# Density of states near the Fermi level and mean nearest-neighbour distance across films with (0001) faces

Calculations with PBEsol in GPAW gave the density of states near the Fermi level and mean nearest-neighbour distance listed here. The table holds 6 films with (0001) faces.

| crystal | crystal structure | film | DOS within 0.2 eV of the Fermi level (states/eV per atom) | mean nearest-neighbour distance (Å) |
|---|---|---|---|---|
| ZnAlGa(0001) | R-3m | 20.6 Å | 0.3 | 2.56 |
| Ti(0001) | hcp | 20.9 Å | 1.3 | 2.78 |
| Zn(0001) | hcp | 21.6 Å | 0.2 | 2.61 |
| Co2Pd(0001) | – | 12 Å, Pd at the surface | 0.9 | 2.43 |
| TaNbSi4(0001) | – | 9 Å, Ta at the surface | 0.8 | 2.58 |
| VGe2(0001) | P6_222 | 8.8 Å | 0.8 | 2.53 |

Sorting by mean nearest-neighbour distance gives no clear order in density of states near the Fermi level. The two look unrelated in this set. Ti(0001) has the highest density of states near the Fermi level, at 1.3 states/eV per atom. Zn(0001) has the lowest, at 0.2 states/eV per atom.